Point defects in crystals that contain arsenic: outward shift of the neighbours, gap between filled and empty levels and defect formation energy

This table gives calculated values of outward shift of the neighbours, gap between filled and empty levels and defect formation energy for 7 point defects in crystals that contain arsenic. The calculations were done with PBE in VASP.

```
crystal      crystal structure                                                      defect  mean outward shift of neighbours (Å)  gap between filled and empty levels (eV)  defect formation energy (eV)
AlGaIn2As4                Pmm2                         As-on-In antisite, cell of 32 atoms                                -0.015                                      0.18                         1.529
AlGa2As2P                 Imm2                         Ga-on-Al antisite, cell of 30 atoms                                 0.007                                      0.98                         0.336
GaInAs2                   P3m1                         As-on-Ga antisite, cell of 36 atoms                                 0.103                                      0.00                         1.545
Al2GaBAs4                   Pm                                Ga vacancy, cell of 31 atoms                                -0.231                                      0.00                         2.714
Al3GaSbAs2P               Amm2  Ga-on-Al antisite (next to 2 As and 2 P), cell of 32 atoms                                 0.014                                      0.44                         0.358
AlAs               zinc blende                         As-on-Al antisite, cell of 32 atoms                                 0.141                                      0.53                         1.229
Al2SbAs                  P-4m2        Al vacancy (next to 2 As and 2 Sb), cell of 31 atoms                                -0.224                                      0.00                         2.876
```

In most cases, a crystal whose gap between filled and empty levels is larger has a lower defect formation energy. Compare the As-on-Al antisite in AlAs with the Ga-on-Al antisite in Al3GaSbAs2P. Although the As-on-Al antisite in AlAs has the larger gap between filled and empty levels of the two (0.53 eV and 0.44 eV), its defect formation energy of 1.229 eV is higher than the 0.358 eV of the Ga-on-Al antisite in Al3GaSbAs2P.

Each defect is neutral, and its energy is given for atoms exchanged with the pure elements.